Density, volume per atom and formation energy of crystals of space group C2/m that contain nitrogen from calculation

The following table gives the density, volume per atom and formation energy for 13 crystals of space group C2/m that contain nitrogen. These values come from PBEsol calculations carried out in GPAW.

| crystal | density (g/cm³) | volume per atom (Å³) | formation energy (eV/atom) |
|---|---|---|---|
| HfW5N6 | 15.3 | 10.7 | -0.3653 |
| ZrW5N6 | 14.2 | 10.7 | -0.3702 |
| Hf3Nb3C2N4 | 11.1 | 11.2 | -1.3428 |
| ZrHf2TiN4 | 10.4 | 11.1 | -1.8883 |
| Bi4N3F3 | 9.3 | 16.7 | -0.6021 |
| Zr7HfN8 | 8.2 | 11.7 | -1.9576 |
| Zr3CN2 | 7.2 | 12.1 | -1.6641 |
| Zr2Ti3N5 | 6.3 | 10.4 | -1.8735 |
| Sc2InN3 | 5.9 | 11.6 | -1.2937 |
| ZrTi5N6 | 5.9 | 9.8 | -1.8850 |
| Cd2HgC3N6 | 5.7 | 13.3 | 0.1979 |
| ScAlN2 | 4.2 | 9.8 | -1.6009 |
| Y2C3N6 | 3.6 | 12.4 | -0.8532 |

The highest density in the set belongs to HfW5N6, at 15.3 g/cm³, while Y2C3N6 has the lowest density, at 3.6 g/cm³. The volume per atom and the density show no clear relation in this set. The density is obtained as mean atomic mass over volume per atom. For masses in u and volumes in Å³, the factor 1.6605 converts the result to g/cm³. For the 4 crystals that contain hafnium, the mean density is 11.2 g/cm³. The remaining crystals average 6.9 g/cm³.